Density of states near the Fermi level and mean nearest-neighbour distance of crystals of space group R-3m

Here we compare 7 crystals of space group R-3m. For each one the table gives the density of states near the Fermi level and mean nearest-neighbour distance. The values come from PBEsol calculations in VASP.

```
crystal	DOS within 0.2 eV of the Fermi level (states/eV per atom)	mean nearest-neighbour distance (Å)
TiSnN2	0.17	2.209
Ag5Br2N	0.23	2.510
CdSn2As2	0.28	2.780
Zr2Nb2CN3	0.35	2.228
Sc2AsTe	0.45	2.747
GaAgTe2	0.52	2.873
TaBiTe4	0.66	2.941
```

The table shows a trend. The density of states near the Fermi level is usually higher in crystals whose mean nearest-neighbour distance is larger. Zr2Nb2CN3 has a mean nearest-neighbour distance of 2.228 Å and a density of states near the Fermi level of 0.35 states/eV per atom. Ag5Br2N has a larger mean nearest-neighbour distance, 2.510 Å. Its density of states near the Fermi level, 0.23 states/eV per atom, is nonetheless lower. This pair goes against the trend. The mean density of states near the Fermi level is 0.54 states/eV per atom for the 3 crystals that contain tellurium and 0.26 states/eV per atom for all others.